### Calculated surface energy and band gap for films that contain indium

For 13 films that contain indium, the surface energy and band gap were calculated with PBEsol using Quantum ESPRESSO 7.5. The values are given below.

```
crystal            crystal structure    film  surface energy (J/m²)  band gap (eV)
Ga2InTl3C3(10-10)              P-62m  16.0 Å                    1.0           0.00
AlInCu(110)                     Fmmm   4.4 Å                    1.0           0.00
ScInCu2(110)                 Heusler  11.2 Å                    1.5           0.00
InBSbP(11-20)                   P3m1   5.8 Å                    0.6           0.20
InSe(001)                       Pnnm  12.4 Å                    0.4           1.04
AlGaInAs3(100)                  Imm2   4.1 Å                    0.6           1.42
InAu3(001)                      Pmmn  10.3 Å                    0.8           0.00
InTlS2(11-20)               P6_3/mmc   7.7 Å                    0.3           1.39
Ga2InP3(11-20)                  P3m1   3.9 Å                    0.6           1.79
In2SbP(11-20)                   R-3m   7.9 Å                    0.6           0.00
InCuSe2(11-20)                   R3m   6.1 Å                    0.4           0.24
Ti3In(0001)                 P6_3/mmc   7.1 Å                    2.0           0.00
In3As2N(100)                    Imm2   4.0 Å                    0.5           1.54
```

Where a crystal has a higher surface energy than another, its band gap is in most cases smaller. A counterexample is given by Ga2InP3(11-20) and InSe(001). Although Ga2InP3(11-20) has the higher surface energy (0.6 J/m² against 0.4 J/m²), a larger band gap is obtained for it (1.79 eV against 1.04 eV).